The table lists the static permittivity, electronic permittivity and effective electron mass of 9 crystals that contain oxygen, calculated with PBEsol in VASP.

| crystal | static relative permittivity | electronic relative permittivity | electron mass (mₑ) |
|---|---|---|---|
| MgSO4 (I-4) | 3.5 | 1.97 | 0.60 |
| Si3GeO8 (C2) | 4.4 | 2.41 | 0.59 |
| AlInO3 (R3m) | 10.2 | 4.01 | 0.26 |
| SiGe2SnO8 (P-1) | 14.0 | 4.24 | 0.26 |
| YInO3 (P3m1) | 23.5 | 5.05 | 0.30 |
| SiGe3O8 (R-3) | 19.1 | 5.16 | 0.21 |
| MgTa2O6 (P4_2/mnm) | 30.1 | 5.18 | 1.65 |
| ZrHf3O8 (Amm2) | 58.0 | 5.25 | 0.85 |
| TiGeO4 (Pnc2) | 25.6 | 5.96 | 1.38 |

As a rule, the electronic permittivity is higher for the crystals whose static permittivity is higher. The tendency does not hold for YInO3 and SiGe3O8. Although YInO3 has the higher static permittivity, 23.5 against 19.1, its electronic permittivity of 5.05 is lower than the 5.16 of SiGe3O8. The electronic permittivity is highest for TiGeO4, at 5.96, and lowest for MgSO4, at 1.97.